Substitution energy, density of states near the Fermi level and change in volume per atom for a set of tantalum-doped crystals that contain silicon

Calculations with PBE in the unnamed code give the substitution energy, density of states near the Fermi level and change in volume per atom for each of the 8 tantalum-doped crystals that contain silicon in the table.

```
crystal     crystal structure                      defect  substitution energy (eV)  DOS within 0.4 eV of the Fermi level (states/eV per atom)  change in volume (%)
TiVSiGe                  Pmm2  Ta-doped, cell of 32 atoms                       0.6                                                      0.683                 0.492
TiSi                     Cmmm  Ta-doped, cell of 32 atoms                       0.6                                                      0.616                 0.561
TiNbSiGe                   Cm  Ta-doped, cell of 32 atoms                       0.7                                                      0.535                 1.121
ZrWMo2Si4                Pmm2  Ta-doped, cell of 32 atoms                      -0.5                                                      0.515                 0.431
HfTi3Si3Ge                 Pm  Ta-doped, cell of 32 atoms                       0.7                                                      0.400                 0.049
HfTiSi4                  Amm2  Ta-doped, cell of 54 atoms                       0.8                                                      0.295                -0.557
HfSi                     Pnma  Ta-doped, cell of 32 atoms                       0.8                                                      0.293                -0.793
NbSiC2                   P3m1  Ta-doped, cell of 32 atoms                      -0.2                                                      0.284                 0.017
```

The density of states near the Fermi level ranges from 0.284 states/eV per atom for Ta-doped NbSiC2 to 0.683 states/eV per atom for Ta-doped TiVSiGe. On the whole, the density of states near the Fermi level and the change in volume per atom rise together: where the density of states near the Fermi level is higher, the change in volume per atom is mostly larger too. An exception can be seen in Ta-doped TiVSiGe and Ta-doped TiNbSiGe. With a density of states near the Fermi level of 0.683 states/eV per atom against 0.535 states/eV per atom, Ta-doped TiVSiGe has the higher density of states near the Fermi level, and still its change in volume per atom is smaller: 0.492 % against 1.121 % for Ta-doped TiNbSiGe. Among the crystals, 3 contain hafnium. Their mean density of states near the Fermi level is 0.329 states/eV per atom, while the other crystals have a mean of 0.527 states/eV per atom. The defects are neutral, and their energies are for atoms exchanged with the pure elements.